## Films with (100) faces: ionisation energy, minimum direct gap and electron affinity

For each of 13 films with (100) faces, the table gives the ionisation energy, minimum direct gap and electron affinity as calculated with HSE06@PBE in GPAW 26.7.0. The crystal structures had been relaxed beforehand with PBEsol.

| crystal | crystal structure | film | ionisation energy (eV) | minimum direct gap (eV) | electron affinity (eV) |
|---|---|---|---|---|---|
| Cd2HgF6(100) | Immm | 7.7 Å | 8.9 | 4.1 | 4.8 |
| ZnCdO2(100) | Pmn2_1 | 5.1 Å | 7.1 | 2.5 | 4.6 |
| Hf3S2O4(100) | – | 8 Å, S at the surface | 7.2 | 2.6 | 4.6 |
| GeO2(100) | P4_12_12 | 5.0 Å | 9.8 | 5.5 | 4.4 |
| HfGeO4(100) | I-4m2 | 3.8 Å | 9.1 | 5.1 | 4.1 |
| CdHgS2(100) | Pmn2_1 | 4.2 Å | 6.5 | 2.8 | 3.7 |
| AlIn2SbP2(100) | Imm2 | 4.2 Å | 5.5 | 2.0 | 3.4 |
| Si5Sn(100) | I-4m2 | 7.9 Å, H-capped | 4.8 | 1.5 | 3.3 |
| Rb2S3(100) | Cmc2_1 | 3.7 Å | 5.2 | 2.7 | 2.6 |
| SiGe(100) | Imm2 | 3.9 Å, H-capped | 5.4 | 2.9 | 2.6 |
| Sr2MgB2S6(100) | C2/m | 9.7 Å | 5.1 | 2.7 | 2.4 |
| Al2O3(100) | C2/m | 5.8 Å | 8.4 | 6.1 | 2.3 |
| Na5Br2Cl3(100) | C2/m | 13.6 Å | 7.3 | 5.6 | 1.7 |

The minimum direct gap of Al2O3(100) is the largest in the table, at 6.1 eV, and that of Si5Sn(100) the smallest, at 1.5 eV. As a tendency, a larger minimum direct gap goes with a higher ionisation energy. For SiGe(100) and Hf3S2O4(100) the order is different: SiGe(100) has the larger minimum direct gap (2.9 eV versus 2.6 eV), while its ionisation energy (5.4 eV) is lower than that of Hf3S2O4(100) (7.2 eV).